The table below gives the formation energy and minimum direct gap of 16 crystals that contain titanium. All values were calculated with PBE in GPAW.

```
crystal     structure  formation energy (eV/atom)  minimum direct gap (eV)
MgTiCu2Te4        I-4                       -0.40                      0.9
Ti2N2O             Cc                       -1.79                      1.5
TiSiPb2O6      P4/mmm                       -2.02                      1.5
TiGeO3           Amm2                       -2.17                      2.4
CaTiSnPbO6        I-4                       -2.22                      2.5
PbTiO3         P4/mbm                       -2.25                      1.6
PbTiO3         I4/mcm                       -2.25                      1.6
TiGeO4           Pmmm                       -2.29                      1.3
Li2TiWO6           R3                       -2.46                      3.6
Zr2TiGeO8       P-4m2                       -2.69                      1.2
HfTi2SnO8        Imm2                       -2.74                      1.8
TiSi2O6          C222                       -2.78                      4.2
Sr2TiSi2O8       P4bm                       -2.94                      4.1
ZrHfTiSiO8      I-4m2                       -3.12                      3.7
Ca2ZrTiO6        Amm2                       -3.13                      3.3
Ba2HfTiO6        Pmm2                       -3.18                      2.8
```

No crystal in the table exceeds the formation energy of MgTiCu2Te4, which is -0.40 eV/atom, and none falls below that of Ba2HfTiO6, which is -3.18 eV/atom. Crystals with a larger minimum direct gap mostly have a lower formation energy.

Compare TiGeO3 with Zr2TiGeO8. The minimum direct gap of TiGeO3 is larger (2.4 eV against 1.2 eV), while its formation energy is higher (-2.17 eV/atom against -2.69 eV/atom), contrary to the tendency. TiSi2O6 and Ba2HfTiO6 form a further exception. Of the two, TiSi2O6 has the larger minimum direct gap, 4.2 eV versus 2.8 eV for Ba2HfTiO6. Its formation energy, however, is higher: -2.78 eV/atom for TiSi2O6 and -3.18 eV/atom for Ba2HfTiO6. If we separate the 3 crystals that contain hafnium from the rest, their mean formation energy is -3.01 eV/atom, against -2.26 eV/atom for the rest.